**Volume per atom and density of elemental crystals**

For 12 elemental crystals, the volume per atom and density were calculated with PBE+D3 in GPAW, and the results are collected in the table.

| crystal | volume per atom (Å³) | density (g/cm³) |
|---|---|---|
| C (P4/mmm) | 14.1 | 1.42 |
| Mg (hcp) | 22.3 | 1.81 |
| Be (hcp) | 7.7 | 1.95 |
| Y (hcp) | 31.7 | 4.66 |
| Ti (hcp) | 16.6 | 4.80 |
| Ti (P6/mmm) | 16.3 | 4.88 |
| Se (P3_121) | 26.6 | 4.92 |
| Te (P3_121) | 33.3 | 6.37 |
| Zr (hcp) | 22.4 | 6.75 |
| Pr (hcp) | 25.7 | 9.11 |
| Fe (hcp) | 10.1 | 9.20 |
| Ru (hcp) | 13.4 | 12.55 |

In this table, the density and the volume per atom show no clear relation to each other. In g/cm³, density equals 1.6605 times the mean atomic mass in u divided by the volume per atom in Å³.

For Pr the density is 9.11 g/cm³ and for Fe it is 9.20 g/cm³, almost the same. Their volume per atom, at 25.7 Å³ and 10.1 Å³, is clearly different. The density ranges from 1.42 g/cm³ for C to 12.55 g/cm³ for Ru.